# Crystals of space group P3m1: estimated Vickers hardness and longitudinal speed of sound

For 11 crystals of space group P3m1, the table gives the estimated Vickers hardness and longitudinal speed of sound as calculated with PBE using the unnamed plane-wave code.

| crystal | estimated Vickers hardness (GPa) | longitudinal speed of sound (km/s) |
|---|---|---|
| SiSn7 | 3 | 3.627 |
| In2BSb2P | 4 | 4.014 |
| In3AsP2 | 4 | 4.351 |
| GaIn2As2P | 4 | 4.345 |
| In2PN | 5 | 4.669 |
| Ga3As2P | 7 | 5.128 |
| SiGe7 | 7 | 5.057 |
| Si5Ge | 9 | 7.636 |
| Ga3InN4 | 13 | 6.564 |
| AlBN2 | 22 | 11.504 |
| SiC7 | 50 | 15.161 |

Of the crystals listed, SiC7 has the highest longitudinal speed of sound, at 15.161 km/s, and SiSn7 the lowest, at 3.627 km/s. As a rule, the longitudinal speed of sound is higher where the estimated Vickers hardness is higher, with some exceptions.

Ga3InN4 has a higher estimated Vickers hardness than Si5Ge (13 GPa against 9 GPa). Its longitudinal speed of sound, at 6.564 km/s, is nevertheless lower than the 7.636 km/s of Si5Ge. Averaged over the 5 crystals that contain phosphorus, the longitudinal speed of sound is 4.501 km/s, against 8.258 km/s for the rest.